# Point defects in crystals that contain oxygen: maximum shift of a host atom, gap between filled and empty levels and defect formation energy

We consider 6 point defects in crystals that contain oxygen. Their maximum shift of a host atom, gap between filled and empty levels and defect formation energy were calculated with CP2K at the PBE+D3 level and are listed below.

\begin{tabular}{lrrrrr}
\hline
crystal & crystal structure & defect & max. shift of a host atom (Å) & gap between filled and empty levels (eV) & defect formation energy (eV) \\
\hline
SiGeO4 & Pc & O vacancy (site 1 of 4), cell of 23 atoms & 0.6 & 4.35 & 3.59 \\
SiGeSn2O8 & C2 & Li interstitial, cell of 25 atoms & 0.5 & 0.00 & -2.39 \\
Si2SnO6 & C2 & O vacancy (site 2 of 3), cell of 35 atoms & 0.4 & 2.96 & 5.05 \\
SnO & – & O vacancy, sheet, cell of 35 atoms & 0.3 & 1.36 & 3.82 \\
SnO2 & P4\_2/mnm & O vacancy, cell of 23 atoms & 0.1 & 0.84 & 1.45 \\
MgZn3O4 & Pm-3m & Mg-on-Zn antisite, cell of 32 atoms & 0.0 & 1.13 & -2.74 \\
\hline
\end{tabular}

In general, a higher defect formation energy goes together with a larger gap between filled and empty levels. The Li interstitial in SiGeSn2O8 and the Mg-on-Zn antisite in MgZn3O4 form an exception: with defect formation energy values of −2.39 eV and −2.74 eV, the gap between filled and empty levels of the Li interstitial in SiGeSn2O8 (0.00 eV) is smaller than that of the Mg-on-Zn antisite in MgZn3O4 (1.13 eV). The O vacancy in Si2SnO6 shows the highest defect formation energy in the table (5.05 eV), while the lowest belongs to the Mg-on-Zn antisite in MgZn3O4 (−2.74 eV). The defects are neutral, and their energies refer to atoms exchanged with the pure elements.